For 12 point defects in crystals that contain zirconium, the maximum shift of a host atom, density of states near the Fermi level, defect formation energy and outward shift of the neighbours were computed at the PBEsol level with VASP. The table gives the results.

| crystal | crystal structure | defect | max. shift of a host atom (Å) | DOS within 0.4 eV of the Fermi level (states/eV per atom) | defect formation energy (eV) | mean outward shift of neighbours (Å) |
|---|---|---|---|---|---|---|
| ZrHfN2 | P4/mmm | Hf-on-Zr antisite, cell of 32 atoms | 0.04 | 0.297 | -0.085 | -0.036 |
| ZrHf6InN8 | Fm-3m | Zr-on-Hf antisite, cell of 32 atoms | 0.03 | 0.302 | -0.030 | 0.033 |
| ZrHf4N5 | R-3m | Zr-on-Hf antisite (site 2 of 2), cell of 30 atoms | 0.04 | 0.307 | 0.025 | 0.036 |
| ZrTa4C5 | R-3m | C vacancy (site 3 of 3), cell of 39 atoms | 0.05 | 0.302 | 0.533 | 0.046 |
| ZrTa7C8 | I4/mmm | C vacancy (site 3 of 4), cell of 31 atoms | 0.06 | 0.328 | 0.722 | 0.056 |
| Zr4GeSb7 | Pm | Sb vacancy (site 7 of 7), cell of 23 atoms | 0.29 | 0.391 | 1.371 | -0.093 |
| ZrHfTi2Si8 | Pm | Si vacancy (site 6 of 8), cell of 23 atoms | 0.25 | 0.317 | 1.408 | -0.043 |
| ZrTiSi4 | Amm2 | Ti vacancy, cell of 29 atoms | 0.15 | 0.256 | 2.982 | -0.091 |
| Zr2HfN3 | I4/mmm | N vacancy (next to 1 Hf and 5 Zr), cell of 29 atoms | 0.08 | 0.331 | 3.507 | 0.053 |
| Zr6AlSn | Pm-3 | Sn vacancy, cell of 31 atoms | 0.02 | 1.200 | 4.132 | -0.020 |
| Sr2ZrRuO6 | I4/m | O vacancy (6-fold site), cell of 29 atoms | 0.12 | 0.353 | 4.961 | -0.008 |
| ZrHfNb2O8 | Pm | O vacancy (next to 2 Hf, 1 Nb and 1 Zr), cell of 23 atoms | 0.10 | 0.419 | 5.734 | -0.028 |

No crystal in the table exceeds the density of states near the Fermi level of the Sn vacancy in Zr6AlSn, and none falls below that of the Ti vacancy in ZrTiSi4. Crystals with a higher defect formation energy mostly have a higher density of states near the Fermi level as well. The Ti vacancy in ZrTiSi4 and the Zr-on-Hf antisite in ZrHf4N5 go against this tendency. The Ti vacancy in ZrTiSi4 has the higher defect formation energy (2.982 eV against 0.025 eV), yet its density of states near the Fermi level, 0.256 states/eV per atom, is lower than that of the Zr-on-Hf antisite in ZrHf4N5, 0.307 states/eV per atom.

The pure elements serve as the source and sink of atoms for the defect energies, and the defects carry no charge.